Below you'll find 11 crystals that contain aluminium with their formation energy, volume per atom and density of states near the Fermi level. These are calculated values. The method was PBE, run in GPAW 26.7.0.

| crystal | structure | formation energy (eV/atom) | volume per atom (Å³) | DOS within 0.2 eV of the Fermi level (states/eV per atom) |
|---|---|---|---|---|
| AlCo6Mo | P4/mmm | -0.12 | 11.339 | 1.26 |
| AlCo2Cu | P3m1 | -0.01 | 12.134 | 0.84 |
| AlCu3 | Pmmn | -0.19 | 12.611 | 0.32 |
| V6AlAs | Pm-3 | -0.30 | 13.658 | 1.49 |
| Li2AlAg | Heusler | -0.16 | 15.540 | 0.31 |
| Al4CoRh | R-3m | -0.48 | 16.024 | 0.50 |
| AlCuSn | Fmmm | 0.04 | 18.215 | 0.39 |
| Li2AlTl | Heusler | -0.13 | 18.262 | 0.31 |
| Al2CdCu | P-3m1 | 0.02 | 19.007 | 0.35 |
| AlGa | Aem2 | 0.08 | 20.316 | 0.17 |
| SrAl2Si2 | P-3m1 | -0.30 | 22.845 | 0.13 |

For volume per atom, SrAl2Si2 is at the top with 22.845 Å³. AlCo6Mo is at the bottom with 11.339 Å³. Crystals with a larger volume per atom mostly have a lower density of states near the Fermi level. It is a tendency, not a strict rule. Al4CoRh is one case that doesn't fit. Its volume per atom of 16.024 Å³ is larger than the 12.611 Å³ of AlCu3. Its density of states near the Fermi level of 0.50 states/eV per atom is higher than the 0.32 states/eV per atom of AlCu3.